# A look at crystals that contain vanadium through their Fermi velocity and volume per atom

For 15 crystals that contain vanadium, we calculated the Fermi velocity and volume per atom with LDA, using SIESTA. The results are collected in the table that follows. Volumes calculated with LDA tend to be a little smaller than measured ones, so the densities come out a little high.

| crystal | mean Fermi velocity (×10⁵ m/s) | volume per atom (Å³) |
|---|---|---|
| VC (rock salt) | 4.87 | 8.6 |
| TiVN2 (P-3m1) | 2.70 | 8.9 |
| VMoN2 (P-3m1) | 5.10 | 9.0 |
| TiVC2 (P4/mmm) | 4.43 | 9.1 |
| TaVCN (P3m1) | 3.00 | 9.7 |
| VNi2 (Immm) | 3.70 | 10.7 |
| VCoSi2 (P4/mmm) | 2.08 | 11.3 |
| TaVN2 (P3m1) | 2.71 | 11.4 |
| NbVN2 (P3m1) | 2.82 | 11.5 |
| VNiPt (Imm2) | 3.73 | 12.4 |
| VSnO2 (R-3m) | 2.12 | 13.1 |
| V3Mo (P4/mmm) | 3.90 | 13.2 |
| V2SeS (Imm2) | 3.08 | 13.8 |
| VW (Cmmm) | 5.30 | 14.1 |
| VSe (WC type) | 3.04 | 15.0 |

Knowing the Fermi velocity of a crystal here tells us little about its volume per atom.